Mean nearest-neighbour distance, band gap and density, computed for crystals that contain oxygen

The following table gives mean nearest-neighbour distance, band gap and density for 13 crystals that contain oxygen, as calculated by VASP at the rSCAN level.

| crystal | mean nearest-neighbour distance (Å) | band gap (eV) | density (g/cm³) |
|---|---|---|---|
| LiTaNbAgO6 (R3) | 1.99 | 2.43 | 6.91 |
| MgZnO2 (P3m1) | 1.97 | 2.32 | 4.30 |
| ZrTiO4 (P-4m2) | 1.98 | 2.75 | 5.34 |
| SrHfO3 (cubic perovskite) | 2.22 | 4.34 | 7.57 |
| LiGaO2 (P4/mmm) | 1.91 | 1.83 | 5.45 |
| In2O (Pn-3m) | 2.18 | 0.00 | 6.40 |
| LiTa2AgO6 (R3) | 2.00 | 2.68 | 8.24 |
| ZrTi2Pb3O9 (P4/mmm) | 2.13 | 1.94 | 8.20 |
| ZnO (P4_2/mnm) | 1.94 | 1.21 | 5.46 |
| VSnO4 (Pnc2) | 1.90 | 0.22 | 5.98 |
| Ba2ScTaO6 (P4/mmm) | 2.17 | 1.47 | 7.08 |
| Lu2O3 (P-3m1) | 2.22 | 4.49 | 10.37 |
| Zr2NbO6 (P-3m1) | 2.17 | 0.00 | 6.40 |

Crystals with a larger mean nearest-neighbour distance tend to have a higher density. In2O and LiTa2AgO6 do not follow this tendency. The mean nearest-neighbour distance of In2O is larger (2.18 Å vs. 2.00 Å), yet its density is lower than that of LiTa2AgO6 (6.40 g/cm³ vs. 8.24 g/cm³). Likewise, MgZnO2 (mean nearest-neighbour distance 1.97 Å, density 4.30 g/cm³) and VSnO4 (mean nearest-neighbour distance 1.90 Å, density 5.98 g/cm³) do not follow the tendency: MgZnO2 has the larger mean nearest-neighbour distance, but its density is lower. Density ranges from 4.30 g/cm³ for MgZnO2 to 10.37 g/cm³ for Lu2O3. Calculations like these do not establish that every listed crystal can be made. Some are known only on paper.